## Calculated density, maximum zone-centre phonon frequency without LO shift, mean nearest-neighbour distance and birefringence of crystals that contain zinc

Calculations with r2SCAN+D3(BJ)-ATM in the unnamed code supply the density, maximum zone-centre phonon frequency without LO shift, mean nearest-neighbour distance and birefringence of 9 crystals that contain zinc, and these values make up the table below.

```json
[
  {"crystal": "ZnCO3", "structure": "R-3c", "density (g/cm³)": 4.48, "max. phonon at Γ, no LO shift (cm⁻¹)": 1420, "mean nearest-neighbour distance (Å)": 1.448, "birefringence, extraordinary less ordinary index": -0.226},
  {"crystal": "CaZnC2O6", "structure": "R-3", "density (g/cm³)": 3.52, "max. phonon at Γ, no LO shift (cm⁻¹)": 1430, "mean nearest-neighbour distance (Å)": 1.473, "birefringence, extraordinary less ordinary index": -0.200},
  {"crystal": "HfZn2SiO6", "structure": "R3", "density (g/cm³)": 7.27, "max. phonon at Γ, no LO shift (cm⁻¹)": 814, "mean nearest-neighbour distance (Å)": 1.857, "birefringence, extraordinary less ordinary index": -0.032},
  {"crystal": "MgZnO2", "structure": "R3m", "density (g/cm³)": 4.31, "max. phonon at Γ, no LO shift (cm⁻¹)": 561, "mean nearest-neighbour distance (Å)": 1.962, "birefringence, extraordinary less ordinary index": -0.031},
  {"crystal": "ZnS", "structure": "wurtzite", "density (g/cm³)": 4.18, "max. phonon at Γ, no LO shift (cm⁻¹)": 345, "mean nearest-neighbour distance (Å)": 2.325, "birefringence, extraordinary less ordinary index": 0.024},
  {"crystal": "ZnS", "structure": "zinc blende", "density (g/cm³)": 4.18, "max. phonon at Γ, no LO shift (cm⁻¹)": 279, "mean nearest-neighbour distance (Å)": 2.325, "birefringence, extraordinary less ordinary index": 0.000},
  {"crystal": "Zn3CdS4", "structure": "P-43m", "density (g/cm³)": 4.38, "max. phonon at Γ, no LO shift (cm⁻¹)": 328, "mean nearest-neighbour distance (Å)": 2.360, "birefringence, extraordinary less ordinary index": 0.000},
  {"crystal": "ZnSe", "structure": "zinc blende", "density (g/cm³)": 5.34, "max. phonon at Γ, no LO shift (cm⁻¹)": 209, "mean nearest-neighbour distance (Å)": 2.443, "birefringence, extraordinary less ordinary index": 0.000},
  {"crystal": "ZnTe", "structure": "zinc blende", "density (g/cm³)": 5.69, "max. phonon at Γ, no LO shift (cm⁻¹)": 180, "mean nearest-neighbour distance (Å)": 2.635, "birefringence, extraordinary less ordinary index": 0.000}
]
```

On the whole, crystals with a higher birefringence also have a larger mean nearest-neighbour distance. The tendency does not hold in every case. Compare ZnS (wurtzite) and ZnSe: the former has the higher birefringence (0.024 against 0.000), but its mean nearest-neighbour distance is smaller (2.325 Å against 2.443 Å). The highest birefringence in the table belongs to ZnS (wurtzite) (0.024), the lowest to ZnCO3 (-0.226).